Calculated values of distance to the site's neighbours and maximum gap near the Fermi level are given below for 9 silicon-doped crystals. All calculations were performed with rev-vdW-DF2 in VASP 6.6.1.

```
crystal,crystal structure,defect,mean distance to neighbours (Å),max. gap near the Fermi level (eV)
GeBi2Te4,R3m,"Si-doped, cell of 28 atoms",2.992,0.34
Sb2TeSe2,R-3m,"Si-doped, cell of 35 atoms",2.869,0.25
Sb2S3,Pnma,"Si-doped, cell of 40 atoms",2.695,0.63
BiBr3,C2/m,"Si-doped, cell of 32 atoms",2.595,1.27
SnSe2,CdI2 type,"Si-doped, cell of 27 atoms",2.535,0.31
Ga3InSe3S,P3m1,"Si-doped, cell of 32 atoms",2.329,0.23
GaBP2,R3m,"Si-doped, cell of 28 atoms",2.229,0.46
C,P6_3/mmc,"Si-doped, cell of 36 atoms",1.745,0.21
BN,P-6m2,"Si-doped, +1% biaxial strain in the (0001) plane, cell of 36 atoms",1.705,1.80
```

At the top of the range in distance to the site's neighbours stands Si-doped GeBi2Te4 with 2.992 Å. At the bottom stands Si-doped BN with 1.705 Å. Across the table, the maximum gap near the Fermi level shows no clear dependence on the distance to the site's neighbours.